Crystals that contain carbon: maximum zone-centre phonon frequency without LO shift, elastic constant C11, elastic constant C33 and longitudinal speed of sound

Listed below are 9 crystals that contain carbon together with their maximum zone-centre phonon frequency without LO shift, elastic constant C11, elastic constant C33 and longitudinal speed of sound, each obtained from a SevenNet-0 calculation in SevenNet.

| crystal | structure | max. phonon at Γ, no LO shift (cm⁻¹) | C11 (GPa) | C33 (GPa) | longitudinal speed of sound (km/s) |
|---|---|---|---|---|---|
| V2W3C5 | P-6m2 | 707.70 | 431 | 708.0 | 6.3 |
| HfWC | P3m1 | 528.12 | 345 | 422.6 | 4.9 |
| Hf6TaC7 | R-3m | 666.51 | 444 | 412.6 | 6.0 |
| NbSi5C6 | P3m1 | 842.69 | 353 | 392.8 | 9.4 |
| Ti2Si3C5 | P3m1 | 840.64 | 323 | 383.4 | 9.1 |
| TaNbSiC | R3m | 570.55 | 273 | 292.6 | 5.6 |
| TiMoC | I-4m2 | 750.07 | 455 | 280.2 | 7.0 |
| TiNb2C | R-3m | 599.00 | 263 | 230.5 | 5.7 |
| Zr2Hf2C | P4/mmm | 464.76 | 256 | 226.2 | 4.4 |

The maximum zone-centre phonon frequency without LO shift ranges from 464.76 cm⁻¹ for Zr2Hf2C up to 842.69 cm⁻¹ for NbSi5C6. Whether the crystals are listed by maximum zone-centre phonon frequency without LO shift or by longitudinal speed of sound, they appear in identical order. Among the crystals that contain hafnium, 3 in all, the mean maximum zone-centre phonon frequency without LO shift comes to 553.13 cm⁻¹, whereas the other entries give a mean of 718.44 cm⁻¹.